The table gives calculated values of the distance to the site's neighbours and change in volume per atom for 9 point defects in crystals that contain bromine. The calculations were done in GPAW 26.7.0 with PBE.

```json
[
  {"crystal": "KBr", "crystal structure": "R-3m", "defect": "12.5% Ba, −2.4% biaxial strain in the (111) plane", "mean distance to neighbours (Å)": 3.285, "change in volume (%)": 4.2},
  {"crystal": "Na4AsBr", "crystal structure": "I4/mmm", "defect": "Te-doped, cell of 24 atoms", "mean distance to neighbours (Å)": 3.092, "change in volume (%)": 2.7},
  {"crystal": "NaAgBrCl", "crystal structure": "R3m", "defect": "25% Pb", "mean distance to neighbours (Å)": 3.052, "change in volume (%)": 11.6},
  {"crystal": "AlCuAsBr", "crystal structure": "I2_12_12_1", "defect": "12.5% Pb, −1.6% biaxial strain in the (001) plane", "mean distance to neighbours (Å)": 3.039, "change in volume (%)": 7.6},
  {"crystal": "Sc2PBr3", "crystal structure": "P4/mmm", "defect": "Te-doped, cell of 24 atoms", "mean distance to neighbours (Å)": 2.971, "change in volume (%)": 3.6},
  {"crystal": "LiBr", "crystal structure": "rock salt", "defect": "12.5% Mn", "mean distance to neighbours (Å)": 2.774, "change in volume (%)": 1.2},
  {"crystal": "Li3BrCl2", "crystal structure": "P3m1", "defect": "25% Se", "mean distance to neighbours (Å)": 2.644, "change in volume (%)": -0.8},
  {"crystal": "Ti2PBr", "crystal structure": "P-6m2", "defect": "25% S", "mean distance to neighbours (Å)": 2.609, "change in volume (%)": -3.0},
  {"crystal": "Zn2PBr", "crystal structure": "R3m", "defect": "As-doped, +1% biaxial strain in the (0001) plane, cell of 28 atoms", "mean distance to neighbours (Å)": 2.399, "change in volume (%)": 0.4}
]
```

Of the crystals in the table, NaAgBrCl with 25% Pb has the largest change in volume per atom, at 11.6 %, and Ti2PBr with 25% S has the smallest change in volume per atom, at -3.0 %. There is a general tendency for the distance to the site's neighbours and the change in volume per atom to rise together, so a larger distance to the site's neighbours usually comes with a larger change in volume per atom.

An exception is KBr with 12.5% Ba: its distance to the site's neighbours is larger than that of NaAgBrCl with 25% Pb (3.285 Å against 3.052 Å), yet its change in volume per atom is smaller (4.2 % against 11.6 %). Another case that does not fit is the comparison of Te-doped Na4AsBr with AlCuAsBr with 12.5% Pb. Here Te-doped Na4AsBr reaches a larger distance to the site's neighbours of 3.092 Å, compared with 3.039 Å for AlCuAsBr with 12.5% Pb, and yet its change in volume per atom of 2.7 % is smaller than the 7.6 % of AlCuAsBr with 12.5% Pb. Taking only the 3 crystals that contain phosphorus, the mean change in volume per atom comes out as 0.3 %, compared with 4.4 % for the remaining ones.